### Crystals of two elements: net spin moments per atom

Using PySCF at the PBEsol level, the net spin moments per atom were obtained for 12 crystals of two elements. They are listed below. Before these calculations, the structures were relaxed with PBE. The mean atomic mass is not a calculated result. It follows from the formula.

| crystal | structure | net moment per atom (μB) | mean atomic mass (u) |
|---|---|---|---|
| EuTe | rock salt | 3.5 | 139.78 |
| EuS | rock salt | 3.5 | 92.01 |
| TbN | rock salt | 3.1 | 86.47 |
| Gd2O3 | P-3m1 | 2.8 | 72.50 |
| GdTl3 | Cu3Au type | 1.8 | 192.60 |
| CoRh | WC type | 1.3 | 80.92 |
| CoRh | P4/mmm | 0.9 | 80.92 |
| MnW | Cmmm | 0.7 | 119.39 |
| MnSi | P2_13 | 0.5 | 41.51 |
| PrZn5 | P6/mmm | 0.4 | 77.97 |
| TiS | zinc blende | 0.4 | 39.96 |
| MnGa4 | Im-3m | 0.0 | 66.77 |

Crystals that contain manganese (3 of them) have an average net spin moment per atom of 0.4 μB, and the others one of 2.0 μB. There is a general tendency for the net spin moment per atom to increase with the mean atomic mass. The tendency does not hold for MnW and Gd2O3. Although MnW has the higher mean atomic mass of the two (119.39 u, 72.50 u), its net spin moment per atom of 0.7 μB is smaller than the 2.8 μB of Gd2O3.